For 7 crystals of space group Pmm2, the effective electron mass and band gap below were computed with r2SCAN using VASP. Structures: relaxed with PBEsol before these calculations. The mean atomic mass is not a calculated result but follows from the formula.

| crystal | mean atomic mass (u) | electron mass (mₑ) | band gap (eV) |
|---|---|---|---|
| Pb4TeSe2S | 143 | 0.17 | 0.404 |
| YAl2InN4 | 39 | 0.20 | 1.816 |
| Al4Sb3P | 63 | 0.26 | 0.896 |
| ScAl2InSb4 | 88 | 0.59 | 0.960 |
| KLaHf2O6 | 63 | 0.67 | 4.139 |
| KLaZr2O6 | 46 | 0.71 | 3.813 |
| Ba3Ti2SnO9 | 51 | 1.56 | 2.679 |

The effective electron mass mostly rises with the band gap: a larger band gap tends to come with a larger effective electron mass. The trend fails for KLaHf2O6 against Ba3Ti2SnO9. With the larger band gap (4.139 eV against 2.679 eV), KLaHf2O6 has the smaller effective electron mass (0.67 mₑ against 1.56 mₑ).

For the 3 crystals that contain oxygen, the band gap averages 3.544 eV. For the others it averages 1.019 eV. At the extremes of band gap stand KLaHf2O6 with 4.139 eV and Pb4TeSe2S with 0.404 eV.